Calculations with PBEsol in Quantum ESPRESSO 7.5 provide the band gaps of 10 crystals of space group Amm2 that contain arsenic, which are set out in the table below. All structures had already been relaxed with PBE. The calculations here used those structures. The mean atomic mass comes straight from the formula. It is not an output of the calculations.

```
crystal,band gap (eV),mean atomic mass (u)
Ta2NbAsO10,3.051,49
TaNbSbAsO10,2.399,45
Al2Ga2AsP3,1.283,45
NbSb2AsO10,1.203,41
Al2In2AsP3,1.107,56
K4Ag2SbAs,1.073,71
Al4SbAs3,0.658,57
Ba2AlAs,0.000,94
In4SbAs3,0.000,101
Hf3CoRu2As3,0.000,113
```

- Now compare mean atomic mass and band gap. Crystals with a higher mean atomic mass mostly have a smaller band gap. This is a tendency, not a strict rule.
- The trend does not hold for every pair. Compare Ta2NbAsO10 with NbSb2AsO10. The mean atomic mass of Ta2NbAsO10 is 49 u, that of NbSb2AsO10 is 41 u. But the band gap of Ta2NbAsO10 is larger, at 3.051 eV against 1.203 eV.
- Look at the 3 crystals that contain niobium. On average their band gap is 2.218 eV. For all the others it is 0.589 eV.